For this sheet I ran PBEsol+D3(BJ) calculations in VASP 6.6.1 on 6 crystals of two elements. The table gives the resulting transverse speed of sound, longitudinal speed of sound and bulk modulus.

```
crystal             transverse speed of sound (km/s)  longitudinal speed of sound (km/s)  bulk modulus (GPa)
TlAs (zinc blende)                              1.58                               3.130                51.0
LaS (rock salt)                                 2.78                               5.171                98.6
LuS (rock salt)                                 2.44                               4.560               122.1
CdSe (wurtzite)                                 1.53                               3.593                57.0
AlSb (zinc blende)                              2.58                               4.714                58.0
GaAs (zinc blende)                              2.84                               4.946                74.9
```

Crystals with a higher longitudinal speed of sound mostly have a higher bulk modulus as well. Not every pair follows this. For GaAs the longitudinal speed of sound is 4.946 km/s and for LuS it is 4.560 km/s, so GaAs has the higher longitudinal speed of sound, yet the bulk modulus of GaAs, 74.9 GPa, is lower than that of LuS, 122.1 GPa. The bulk modulus is highest for LuS, with 122.1 GPa, and lowest for TlAs, with 51.0 GPa. Of the crystals in the table, 3 have the zinc-blende structure. Their mean bulk modulus is 61.3 GPa, against 92.6 GPa for the remaining ones.